Calculated with r2SCAN in VASP 6.6.1: mean nearest-neighbour distance, lattice parameter b and density of 6 crystals of space group Imm2 that contain iridium. The mean atomic mass is not a calculated result. It follows from the formula.

| crystal | mean nearest-neighbour distance (Å) | mean atomic mass (u) | b (Å) | density (g/cm³) |
|---|---|---|---|---|
| IrRu3 | 2.66 | 124 | 8.5892 | 14.99 |
| Fe2Ni4Ir3 | 2.52 | 103 | 7.7829 | 13.85 |
| NiPdIrSi6 | 2.36 | 58 | 5.6070 | 6.64 |
| CoNiIrSi6 | 2.32 | 53 | 5.5248 | 6.54 |
| CoIrRuSi6 | 2.31 | 58 | 6.0936 | 6.88 |
| NbIrRu2O8 | 1.97 | 51 | 6.5829 | 7.79 |

- Without exception, ranking by density repeats the ranking by lattice parameter b.
- Mean lattice parameter b: 5.7418 Å for the 3 crystals that contain silicon, 7.6517 Å for the others.
- 8.5892 Å for IrRu3 is the largest lattice parameter b listed. The smallest is 5.5248 Å, for CoNiIrSi6.